Minimum direct gaps for crystals that contain scandium

The table holds calculated minimum direct gaps. It covers 8 crystals that contain scandium. The method is WC, and the program is SIESTA. The input structures had been relaxed with r2SCAN. The column of mean atomic mass comes from the chemical formula alone.

```
crystal	structure	mean atomic mass (u)	minimum direct gap (eV)
Y3Sc2InN6	P-3m1	46.3	1.0
Sc2Ge2Te4Se	Cm	91.6	1.1
Sc4InN5	Immm	36.5	0.8
ScBiO3	R-3c	60.4	2.0
YSc2InN4	Cmmm	43.7	0.7
ScNb2AlO8	C222	32.1	1.8
Sc3AlGaN5	I4mm	30.2	0.3
ScAlN2	C2/m	25.0	1.6
```

The minimum direct gap ranges from 0.3 eV for Sc3AlGaN5 to 2.0 eV for ScBiO3. The minimum direct gap does not follow the mean atomic mass in any clear way here. The 5 crystals that contain nitrogen have a mean minimum direct gap of 0.9 eV. The others have a mean of 1.6 eV.